## Crystals of space group I4/mmm compared by density of states near the Fermi level, maximum atomic spin moment and degree of spin polarisation near the Fermi level

The table lists the density of states near the Fermi level, maximum atomic spin moment and degree of spin polarisation near the Fermi level of 7 crystals of space group I4/mmm, calculated with r2SCAN in VASP. The crystal structures come from an earlier relaxation with PBEsol. The formula alone fixes the mean atomic mass, so this column does not depend on the calculations.

```json
[
  {"crystal": "KFe2As2", "mean atomic mass (u)": 60.1, "DOS within 0.2 eV of the Fermi level (states/eV per atom)": 0.597, "max. spin moment of an atom (μB)": 1.38, "degree of spin polarisation (%)": 25.9},
  {"crystal": "CsMn2P2", "mean atomic mass (u)": 60.9, "DOS within 0.2 eV of the Fermi level (states/eV per atom)": 0.501, "max. spin moment of an atom (μB)": 2.17, "degree of spin polarisation (%)": 47.7},
  {"crystal": "La2FeO4", "mean atomic mass (u)": 56.8, "DOS within 0.2 eV of the Fermi level (states/eV per atom)": 0.245, "max. spin moment of an atom (μB)": 3.24, "degree of spin polarisation (%)": 52.5},
  {"crystal": "Fe2Ni", "mean atomic mass (u)": 56.8, "DOS within 0.2 eV of the Fermi level (states/eV per atom)": 0.639, "max. spin moment of an atom (μB)": 2.77, "degree of spin polarisation (%)": 59.6},
  {"crystal": "Mn3Ga", "mean atomic mass (u)": 58.6, "DOS within 0.2 eV of the Fermi level (states/eV per atom)": 0.544, "max. spin moment of an atom (μB)": 3.38, "degree of spin polarisation (%)": 59.8},
  {"crystal": "FeCo8", "mean atomic mass (u)": 58.6, "DOS within 0.2 eV of the Fermi level (states/eV per atom)": 0.681, "max. spin moment of an atom (μB)": 2.82, "degree of spin polarisation (%)": 64.1},
  {"crystal": "Fe2Pd", "mean atomic mass (u)": 72.7, "DOS within 0.2 eV of the Fermi level (states/eV per atom)": 0.798, "max. spin moment of an atom (μB)": 3.00, "degree of spin polarisation (%)": 64.7}
]
```

The lowest degree of spin polarisation near the Fermi level belongs to KFe2As2 (25.9 %), the highest degree of spin polarisation near the Fermi level to Fe2Pd (64.7 %). As a rule, the density of states near the Fermi level is higher where the degree of spin polarisation near the Fermi level is higher. Compare La2FeO4 with KFe2As2: the degree of spin polarisation near the Fermi level is 52.5 % for La2FeO4 and 25.9 % for KFe2As2, while the density of states near the Fermi level is 0.245 states/eV per atom and 0.597 states/eV per atom. So the crystal with the higher degree of spin polarisation near the Fermi level here has the lower density of states near the Fermi level.